### Point defects in crystals that contain aluminium, outward shift of the neighbours, defect formation energy and maximum shift of a host atom

I calculated the outward shift of the neighbours, defect formation energy and maximum shift of a host atom of 9 point defects in crystals that contain aluminium with PET-OMat-S in UPET, and the table below lists the results.

```json
[
  {"crystal": "AlGa2N3", "crystal structure": "Imm2", "defect": "Ga-on-Al antisite, cell of 30 atoms", "mean outward shift of neighbours (Å)": 0.056, "defect formation energy (eV)": 1.9, "max. shift of a host atom (Å)": 0.1},
  {"crystal": "AlInSbP", "crystal structure": "Pmm2", "defect": "P-on-Al antisite, cell of 32 atoms", "mean outward shift of neighbours (Å)": 0.026, "defect formation energy (eV)": 1.8, "max. shift of a host atom (Å)": 0.3},
  {"crystal": "AlIn3N4", "crystal structure": "P3m1", "defect": "N vacancy (site 4 of 4), cell of 31 atoms", "mean outward shift of neighbours (Å)": -0.067, "defect formation energy (eV)": 1.0, "max. shift of a host atom (Å)": 0.1},
  {"crystal": "Al2GaInO6", "crystal structure": "R3", "defect": "Ga vacancy, cell of 39 atoms", "mean outward shift of neighbours (Å)": 0.184, "defect formation energy (eV)": 8.5, "max. shift of a host atom (Å)": 0.3},
  {"crystal": "MgAl2Cu", "crystal structure": "Cmcm", "defect": "Cu vacancy, cell of 31 atoms", "mean outward shift of neighbours (Å)": -0.035, "defect formation energy (eV)": 1.2, "max. shift of a host atom (Å)": 0.1},
  {"crystal": "Al5SbAs2P2", "crystal structure": "Imm2", "defect": "Sb-on-Al antisite (next to 4 As), cell of 30 atoms", "mean outward shift of neighbours (Å)": 0.275, "defect formation energy (eV)": 2.4, "max. shift of a host atom (Å)": 0.3},
  {"crystal": "Al3Ni2", "crystal structure": "P-3m1", "defect": "Al vacancy (11-fold site), cell of 29 atoms", "mean outward shift of neighbours (Å)": -0.043, "defect formation energy (eV)": 1.8, "max. shift of a host atom (Å)": 0.2},
  {"crystal": "CrAlFe2", "crystal structure": "Heusler", "defect": "Fe-on-Al antisite, cell of 32 atoms", "mean outward shift of neighbours (Å)": -0.016, "defect formation energy (eV)": 1.3, "max. shift of a host atom (Å)": 0.0},
  {"crystal": "AlGa3In2N6", "crystal structure": "P3m1", "defect": "N vacancy (site 1 of 6), cell of 47 atoms", "mean outward shift of neighbours (Å)": -0.013, "defect formation energy (eV)": 2.1, "max. shift of a host atom (Å)": 0.2}
]
```

Crystals with a larger outward shift of the neighbours mostly have a higher defect formation energy as well, though not without exceptions. An exception I find is the Fe-on-Al antisite in CrAlFe2, whose outward shift of the neighbours (−0.016 Å) is larger than that of the Al vacancy in Al3Ni2 (−0.043 Å) while its defect formation energy (1.3 eV) is lower than that of the Al vacancy in Al3Ni2 (1.8 eV). The largest outward shift of the neighbours here belongs to the Sb-on-Al antisite in Al5SbAs2P2, at 0.275 Å. At the other end is the N vacancy in AlIn3N4, with −0.067 Å.